Point defects in crystals that contain oxygen with their computed maximum gap near the Fermi level and maximum atomic spin moment

Listed are 16 point defects in crystals that contain oxygen together with their maximum gap near the Fermi level and maximum atomic spin moment. The numbers come from calculations with PW91, run in GPAW 26.7.0. The crystal structures were relaxed beforehand with PBE, a different method from the one used for the values here.

```
crystal     crystal structure                                      defect  max. gap near the Fermi level (eV)  max. spin moment of an atom (μB)
CsClO4                  F-43m                Cs vacancy, cell of 23 atoms                                5.50                              0.05
ScGa2InO6                  R3                  Cd-doped, cell of 40 atoms                                2.36                              0.07
Li5SbO5                  C2/m  Li vacancy (site 2 of 3), cell of 32 atoms                                2.77                              0.09
MgZnSi2O6                  R3                                      25% Ga                                3.84                              0.09
CsAlO2                  Fd-3m           Al interstitial, cell of 33 atoms                                1.68                              0.13
SiO2                   P3_121                                    16.7% Al                                5.14                              0.14
Mg3Zn2O5                 C2/m                Zn vacancy, cell of 29 atoms                                2.79                              0.15
ZrHfO4                  P-4m2                  Bi-doped, cell of 24 atoms                                3.23                              0.16
TiSnPb2O6                I4mm                                     8.33% F                                1.24                              0.23
YInO3                     R32                   P-doped, cell of 30 atoms                                0.35                              0.27
AlGa3O6                    R3  Ga vacancy (site 3 of 3), cell of 39 atoms                                2.86                              0.29
Si3SnO8                  P2/m                                     12.5% N                                1.98                              0.30
ZrHf2TiO8               I-42m                Hf vacancy, cell of 23 atoms                                2.89                              0.34
RbBe2BO3F2                R32                 B vacancy, cell of 35 atoms                                4.65                              0.51
ZrSiO4                 I4_1/a                  Ta-doped, cell of 24 atoms                                3.40                              0.73
FeH4Cl2O2                C2/m                                       25% N                                0.24                              3.69
```

At 3.69 μB, FeH4Cl2O2 with 25% N tops the table in maximum atomic spin moment, while the Cs vacancy in CsClO4 sits at the bottom with 0.05 μB. Knowing the maximum atomic spin moment of a crystal here tells you little about its maximum gap near the Fermi level, because the two do not track each other in any clear way.